The table below lists the mean nearest-neighbour distance and electron affinity of 6 films with (111) faces, all calculated with PBEsol in the unnamed plane-wave code.

| crystal | crystal structure | film | mean nearest-neighbour distance (Å) | electron affinity (eV) |
|---|---|---|---|---|
| PtS2(111) | Pa-3 | 10.1 Å | 2.368 | 5.888 |
| Ag2O(111) | Pn-3m | 8.2 Å | 2.045 | 4.560 |
| MoO2(111) | fluorite | 8.5 Å | 2.096 | 4.517 |
| Cu2O(111) | Pn-3m | 4.9 Å | 1.819 | 4.442 |
| Cs2TeCl6(111) | Fm-3m | 18.1 Å | 2.787 | 3.433 |
| Mg2C(111) | antifluorite | 9.4 Å | 2.346 | 2.384 |

In this set of crystals, knowing the mean nearest-neighbour distance tells us little about the electron affinity. Look at PtS2(111) next to Mg2C(111): a mean nearest-neighbour distance of 2.368 Å against 2.346 Å is hardly a difference, but an electron affinity of 5.888 eV against 2.384 eV clearly is. Of all the crystals listed, PtS2(111) has the largest electron affinity, 5.888 eV, while Mg2C(111) has the smallest, 2.384 eV.